The following table reports calculated mean nearest-neighbour distance, electron affinity and minimum direct gap for 18 films with (100) faces that contain phosphorus. The calculations were made with PBEsol, and VASP was used throughout.

| crystal | crystal structure | film | mean nearest-neighbour distance (Å) | electron affinity (eV) | minimum direct gap (eV) |
|---|---|---|---|---|---|
| Al2Ga3Sb4P(100) | Imm2 | 8.5 Å | 2.559 | 4.325 | 0.34 |
| Al4InAs2P3(100) | Imm2 | 8.0 Å | 2.383 | 4.317 | 1.45 |
| Al3Sb2P(100) | Imm2 | 8.4 Å | 2.453 | 4.315 | 1.07 |
| Al3Ga2As3P2(100) | Imm2 | 7.9 Å | 2.388 | 4.300 | 1.43 |
| AlGa4P5(100) | I-4m2 | 7.7 Å | 2.331 | 4.293 | 1.69 |
| Sb2PClO(100) | P4/nmm | 7.8 Å | 2.395 | 4.274 | 0.63 |
| Al3Ga2As4P(100) | I-4m2 | 8.0 Å | 2.410 | 4.270 | 1.44 |
| AlGa2AsP2(100) | I-4m2 | 7.8 Å | 2.353 | 4.263 | 1.56 |
| BiPO4(100) | Cmcm | 10.5 Å | 1.684 | 4.242 | 3.27 |
| Al2Ga2P3Cl3(100) | C2 | 10.2 Å | 2.345 | 4.211 | 1.49 |
| Ga2PN(100) | Pmn2_1 | 5.2 Å | 1.997 | 4.119 | 1.55 |
| Ga3As2P(100) | Imm2 | 7.9 Å | 2.369 | 4.113 | 1.17 |
| Ga3AsP2(100) | Cmc2_1 | 11.6 Å | 2.343 | 3.961 | 1.58 |
| Ga5SbAs2P2(100) | I-4m2 | 4.0 Å | 2.367 | 3.882 | 0.75 |
| Al2Ga3As2P3(100) | Imm2 | 3.9 Å | 2.317 | 3.773 | 1.80 |
| Ga2AsP(100) | Pmn2_1 | 3.9 Å | 2.323 | 3.766 | 1.71 |
| Ag3PS4(100) | Pmn2_1 | 3.8 Å | 2.163 | 3.489 | 1.88 |
| NaLiAsPN4(100) | I-4 | 9.9 Å | 1.788 | 3.243 | 1.27 |

Crystals with a larger mean nearest-neighbour distance tend, on the whole, to have a smaller minimum direct gap. Compare AlGa2AsP2(100) and NaLiAsPN4(100): the mean nearest-neighbour distance is larger for AlGa2AsP2(100) (2.353 Å against 1.788 Å), whereas the minimum direct gap of AlGa2AsP2(100) is larger (1.56 eV against 1.27 eV). This does not follow the tendency.

The same irregularity appears in the comparison of Al3Ga2As4P(100) with Ga5SbAs2P2(100). Here the mean nearest-neighbour distance of Al3Ga2As4P(100) (2.410 Å) is larger than that of Ga5SbAs2P2(100) (2.367 Å), and yet the minimum direct gap of Al3Ga2As4P(100) is larger, 1.44 eV against 0.75 eV. At the upper end of the range in minimum direct gap stands BiPO4(100), with 3.27 eV. At the lower end stands Al2Ga3Sb4P(100), with 0.34 eV.